The table covers 18 crystals of space group P3m1. Each row gives shear modulus, transverse speed of sound and minimum optical phonon frequency as calculated with r2SCAN, using the unnamed plane-wave code.

| crystal | shear modulus (GPa) | transverse speed of sound (km/s) | min. optical phonon at Γ (cm⁻¹) |
|---|---|---|---|
| CdHg2Te2Se | 13.6 | 1.39 | 18.78 |
| BeCd5Se3S3 | 16.7 | 1.83 | 22.93 |
| Mg3TeSeS | 16.5 | 2.29 | 26.71 |
| InAlSb2 | 26.6 | 2.31 | 40.38 |
| In3AsP2 | 32.4 | 2.55 | 44.65 |
| SiGe7 | 57.6 | 3.40 | 53.91 |
| CuAgRhIr | 74.8 | 2.35 | 54.15 |
| AlGa3In2N6 | 84.8 | 3.74 | 57.49 |
| Zr3HfAl2C2 | 102.9 | 4.01 | 64.65 |
| Al5GaP3N3 | 67.9 | 4.65 | 66.42 |
| GaCuAg | 25.2 | 1.68 | 66.90 |
| Al2CuAg | 33.2 | 2.31 | 71.08 |
| AgPdSnSb | 23.0 | 1.64 | 71.70 |
| TiCuAg | 25.9 | 1.81 | 71.84 |
| Al2CuPt | 47.3 | 2.29 | 80.22 |
| TaNbC | 133.6 | 3.40 | 143.92 |
| Al3CuIr | 85.3 | 3.41 | 144.51 |
| TiNbSi | 34.5 | 2.53 | 195.85 |

CdHg2Te2Se has the lowest shear modulus, 13.6 GPa, and TaNbC the highest, 133.6 GPa. Crystals with a higher transverse speed of sound mostly have a higher shear modulus as well, though not without exception. Al5GaP3N3 and TaNbC go against this: Al5GaP3N3 has the higher transverse speed of sound (4.65 km/s against 3.40 km/s), yet its shear modulus is lower, 67.9 GPa against 133.6 GPa. Another exception comes from Mg3TeSeS and GaCuAg. The transverse speed of sound of Mg3TeSeS is higher, at 2.29 km/s compared with 1.68 km/s for GaCuAg, but Mg3TeSeS still shows a shear modulus of 16.5 GPa, which is lower than the 25.2 GPa of GaCuAg. Averaged over the crystals that contain selenium, 3 in all, the shear modulus is 15.6 GPa. For the rest it is 57.0 GPa. InAlSb2 and CuAgRhIr have nearly the same transverse speed of sound, 2.31 km/s and 2.35 km/s, but their shear modulus differs clearly: 26.6 GPa against 74.8 GPa.